The rows hold 14 crystals of space group R3m that contain phosphorus. Their band gaps are calculated values, obtained with r2SCAN+D3(BJ) in VASP 6.6.1. All crystal structures had been relaxed with PBEsol before these calculations. Mean atomic mass comes from the formula alone, not from the calculations.

| crystal | band gap (eV) | mean atomic mass (u) |
|---|---|---|
| Ga2SbP | 0.000 | 73 |
| In2SbP | 0.000 | 96 |
| In5As4P | 0.268 | 90 |
| In5As3P2 | 0.412 | 86 |
| Al5As4P | 1.735 | 47 |
| Ga2In3P5 | 1.028 | 64 |
| In2AsP | 0.564 | 84 |
| Al5As3P2 | 1.642 | 42 |
| AlIn4P5 | 1.458 | 64 |
| AlGaSbP | 0.000 | 62 |
| GaInAsP | 0.790 | 73 |
| GaTlAsP | 0.000 | 95 |
| GaSbAsP | 0.000 | 74 |
| Al2SbP | 0.795 | 52 |

Of the crystals, 5 contain aluminium. Their mean band gap is 1.126 eV, against 0.340 eV for the others. Band gap and mean atomic mass run in opposite directions, as a rule. A larger band gap mostly comes with a lower mean atomic mass. Compare In2AsP with AlGaSbP. The band gap is 0.564 eV for In2AsP and 0.000 eV for AlGaSbP. The mean atomic mass is 84 u and 62 u. So In2AsP has the larger band gap and yet the higher mean atomic mass.